## Table of density of states near the Fermi level and distance to the site's neighbours for point defects in crystals that contain nitrogen

This table holds the density of states near the Fermi level and distance to the site's neighbours that I calculated for 13 point defects in crystals that contain nitrogen. The calculations were done with PBEsol in VASP.

```
crystal	crystal structure	defect	DOS within 0.4 eV of the Fermi level (states/eV per atom)	mean distance to neighbours (Å)
TaWMoN3	P3m1	Cl-doped, cell of 24 atoms	0.34	2.41
Hf4CN3	Pm-3m	B-doped, cell of 32 atoms	0.26	2.28
Hf6CN3	Pm	8.33% Zr	0.47	2.28
TaNb3C2N2	Pm	25% B	0.57	2.26
HfN	rock salt	Co-doped, cell of 32 atoms	0.44	2.25
Ti6C5N	P-3m1	16.7% Hf	0.21	2.25
NbW2CN2	Amm2	25% O	0.40	2.24
Zr5C2N3	R-3m	6.67% Hf	0.26	2.24
TiNbCN	I-4m2	12.5% B	0.34	2.20
ZrTiTaN3	P3m1	W-doped, cell of 24 atoms	0.37	2.19
TaNb2N3	Cmcm	H-doped, cell of 24 atoms	0.34	2.19
NbMo3N4	P-6m2	W-doped, cell of 32 atoms	0.36	2.15
Ti3CrN4	Pm-3m	W-doped, cell of 32 atoms	0.45	2.14
```

I see no clear relation between the density of states near the Fermi level and the distance to the site's neighbours in this table. The largest value of distance to the site's neighbours in this set, 2.41 Å, is that of Cl-doped TaWMoN3. The smallest, 2.14 Å, is that of W-doped Ti3CrN4. Averaged over the 4 crystals that contain titanium, the distance to the site's neighbours is 2.20 Å, against 2.26 Å for the remaining ones.